The table below lists the net spin moment per atom and volume per atom of 18 crystals that contain vanadium, calculated with PBE+U in VASP.

\begin{tabular}{lrrr}
\hline
crystal & structure & net moment per atom (μB) & volume per atom (Å³) \\
\hline
NaVSe2O8 & C2/m & 0.000 & 14.45 \\
Na3V2SbO6 & C2/m & 0.000 & 11.91 \\
VAu3O4 & C2/c & 0.000 & 18.85 \\
CaLi2V2O7 & Cmcm & 0.000 & 10.44 \\
YVO4 & I4\_1/amd & 0.000 & 13.75 \\
NaV8O13 & P1 & 0.045 & 11.57 \\
Sr4V3RuO12 & Im-3m & 0.050 & 12.02 \\
LaV3B4O12 & R32 & 0.100 & 10.69 \\
VTlAg2F7 & Imma & 0.121 & 17.11 \\
Ca5V2BiO10 & P1 & 0.167 & 13.79 \\
Y3VO6 & Cmc2\_1 & 0.200 & 13.70 \\
YV4Au3O12 & Im-3 & 0.200 & 11.26 \\
Ba2V2MnO9 & P2\_1 & 0.214 & 15.54 \\
Mg2VFeO5 & C2 & 0.222 & 10.91 \\
LaVF6 & Cmme & 0.250 & 13.03 \\
Li2VOF3 & P4\_1 & 0.286 & 10.92 \\
Sr3VMnO6 & R-3c & 0.364 & 13.99 \\
KV4O8 & Cm & 0.385 & 11.83 \\
\hline
\end{tabular}

At 18.85 Å³, the volume per atom of VAu3O4 is the largest listed here. The smallest value, 10.44 Å³, is that of CaLi2V2O7. For the crystals listed, the volume per atom and the net spin moment per atom appear to be unrelated in any clear way. With volumes per atom of 12.02 Å³ and 11.83 Å³, Sr4V3RuO12 and KV4O8 are almost alike in this respect, yet their net spin moments per atom of 0.050 μB and 0.385 μB are clearly apart.